# Mean nearest-neighbour distance, density and minimum direct gap of selected crystals that contain calcium

The table below lists mean nearest-neighbour distance, density and minimum direct gap for 7 crystals that contain calcium, calculated with r2SCAN in the unnamed plane-wave code. The mean atomic mass is not a calculated result. It follows directly from the formula. Caveat: the calculations say nothing about synthesis. Some of these crystals exist only on paper.

```
crystal     structure  mean nearest-neighbour distance (Å)  mean atomic mass (u)  density (g/cm³)  minimum direct gap (eV)
Ca2ZrHfO6       Fm-3m                                 2.21                  44.6             5.38                     4.08
SrCaTi2O6        P4mm                                 2.04                  31.9             4.51                     2.88
NaCa2V3O10     P4/mmm                                 1.94                  26.0             3.63                     0.94
CaSO4            Cmcm                                 1.62                  22.7             2.97                     7.42
Ca2VN3           C2/c                                 1.99                  28.9             3.43                     2.10
CaGeO3            R-3                                 1.96                  32.1             4.61                     5.10
Ba2CaTi3O9       Cmmm                                 2.12                  40.2             5.42                     2.34
```

The mean nearest-neighbour distance of Ca2ZrHfO6 is the largest in the set (2.21 Å), and that of CaSO4 is the smallest (1.62 Å). As a rule, mean nearest-neighbour distance and mean atomic mass go up together here: a larger mean nearest-neighbour distance mostly comes with a higher mean atomic mass. The tendency breaks for SrCaTi2O6 and CaGeO3. Although the mean nearest-neighbour distance of SrCaTi2O6 (2.04 Å) is larger than that of CaGeO3 (1.96 Å), the mean atomic mass of SrCaTi2O6 (31.9 u) is lower than that of CaGeO3 (32.1 u).